For 16 crystals of space group I-42m, the lattice parameter a, longitudinal speed of sound and basal-plane lattice thermal conductivity at 300 K given here come from PBEsol calculations run in VASP 6.6.1.

```
crystal     a (Å)  longitudinal speed of sound (km/s)  basal-plane lattice thermal conductivity at 300 K (W/(m K))
TlAgHg2Te4  6.492                                2.83                                                            2
InAgHg2Te4  6.475                                2.99                                                            2
CdAg2SnTe4  6.409                                3.21                                                            2
CdAg2SiTe4  6.263                                3.42                                                            1
Cu2HgGeTe4  6.138                                3.48                                                            3
InCd2AgSe4  6.082                                3.57                                                            3
ZnCu2GeTe4  5.994                                3.80                                                           10
MgZn3Se4    5.717                                4.39                                                           12
AlGa2InAs4  5.768                                4.80                                                           19
Al4SbAs3    5.806                                5.45                                                           39
Zn2GaCuS4   5.324                                5.50                                                           20
GaAl3As4    5.678                                5.53                                                           39
Zn2AlCuS4   5.309                                5.81                                                           16
AlGa2InP4   5.547                                5.96                                                           37
Si7Ge       5.461                                7.91                                                           50
Si7C        5.169                                9.16                                                           77
```

In general, the basal-plane lattice thermal conductivity at 300 K is higher where the longitudinal speed of sound is higher. Compare Zn2AlCuS4 with Al4SbAs3: the longitudinal speed of sound is 5.81 km/s against 5.45 km/s, while the basal-plane lattice thermal conductivity at 300 K is 16 W/(m K) against 39 W/(m K), so the basal-plane lattice thermal conductivity at 300 K of Zn2AlCuS4 is lower despite its higher longitudinal speed of sound. The basal-plane lattice thermal conductivity at 300 K ranges from 1 W/(m K) for CdAg2SiTe4 to 77 W/(m K) for Si7C. For the 6 crystals that contain tellurium, the mean basal-plane lattice thermal conductivity at 300 K comes to 3 W/(m K), while the other crystals give 31 W/(m K).